# Table of effective electron mass and band gap for crystals that contain hafnium

We calculated effective electron mass and band gap for 7 crystals that contain hafnium. The method was optB88-vdW. The program was CP2K. The results are listed below. The crystal structures were relaxed with r2SCAN before these calculations. The column of mean atomic mass comes from the chemical formula alone.

```
crystal     structure  electron mass (mₑ)  mean atomic mass (u)  band gap (eV)
HfSiO4           Fmmm               0.745                  45.1          4.071
MgHfIn2O6       P-3m1               0.311                  52.8          1.557
HfSn3O8         I-42m               0.233                  55.2          1.956
HfSn3O8          Cmmm               0.273                  55.2          1.955
Sr3ZrHf2O9     P4/mmm               0.514                  57.0          3.513
HfSnO4        P-42_1m               0.412                  60.2          2.768
HfSnS4           Imma               0.187                  70.9          0.374
```

The band gap ranges from 0.374 eV for HfSnS4 to 4.071 eV for HfSiO4. The band gaps mostly follow the effective electron masses. A crystal with a larger effective electron mass usually has a larger band gap. Compare MgHfIn2O6 with HfSn3O8 (I-42m). The effective electron mass of MgHfIn2O6, 0.311 mₑ, is larger than the 0.233 mₑ of HfSn3O8 (I-42m). The band gap of MgHfIn2O6, 1.557 eV, is smaller than the 1.956 eV of HfSn3O8 (I-42m). This goes against the tendency. For the 4 crystals that contain tin, the band gap averages 1.763 eV. For all others it averages 3.047 eV.